## Density, basal-plane Drude plasma energy and volume per atom computed for crystals that contain rhodium

The table lists the density, basal-plane Drude plasma energy and volume per atom of 20 crystals that contain rhodium, as calculated with PBE in VASP.

\begin{tabular}{lrrrr}
\hline
crystal & structure & density (g/cm³) & basal-plane Drude plasma energy (eV) & volume per atom (Å³) \\
\hline
Ti2AlRh & P4/mmm & 6.0 & 4.5 & 15.59 \\
Al3Ni2Rh & P-3m1 & 6.6 & 6.1 & 12.69 \\
Al3Ni2Rh & P4/mmm & 6.6 & 5.7 & 12.61 \\
Al3Co2Rh & P-3m1 & 6.8 & 4.2 & 12.30 \\
Al3Co2Rh & P4/mmm & 6.8 & 4.0 & 12.27 \\
RhO2 & rutile & 7.0 & 3.7 & 10.63 \\
Al3CoRh2 & P-3m1 & 7.4 & 4.5 & 12.94 \\
Al3Rh2Ru & P-3m1 & 8.0 & 5.4 & 13.46 \\
AlRh & CsCl type & 8.0 & 4.8 & 13.52 \\
Co2NiRh & R-3m & 9.7 & 6.7 & 11.97 \\
Co3Rh & P-6m2 & 9.7 & 6.2 & 11.91 \\
NbRh & P4/mmm & 10.3 & 7.4 & 15.84 \\
CuRh & NiAs type & 10.4 & 6.8 & 13.28 \\
CoRh & WC type & 10.5 & 6.6 & 12.83 \\
AgRh & P4/nmm & 11.0 & 5.1 & 15.88 \\
NiRhRu & P3m1 & 11.1 & 7.2 & 13.08 \\
CoRhRu2 & P-6m2 & 11.5 & 6.9 & 13.14 \\
PdRh & P4/mmm & 11.9 & 7.4 & 14.66 \\
RhRu3 & R-3m & 12.2 & 9.4 & 13.87 \\
PtRhRu2 & P4mm & 14.6 & 8.5 & 14.22 \\
\hline
\end{tabular}

A tendency is seen for the density to be higher in crystals whose basal-plane Drude plasma energy is higher. This does not hold for Al3Ni2Rh (P-3m1) and Al3CoRh2. The basal-plane Drude plasma energy of Al3Ni2Rh (P-3m1) is higher, 6.1 eV against 4.5 eV, while its density is lower, 6.6 g/cm³ against 7.4 g/cm³. A further exception is found for Co2NiRh and AgRh: the basal-plane Drude plasma energy of Co2NiRh is higher (6.7 eV against 5.1 eV), yet its density is lower than that of AgRh (9.7 g/cm³ against 11.0 g/cm³). For the 8 crystals that contain aluminium, the basal-plane Drude plasma energy averages 4.9 eV. The remaining crystals average 6.8 eV. Slightly too low densities are to be expected with PBE, since it usually gives volumes slightly larger than measured.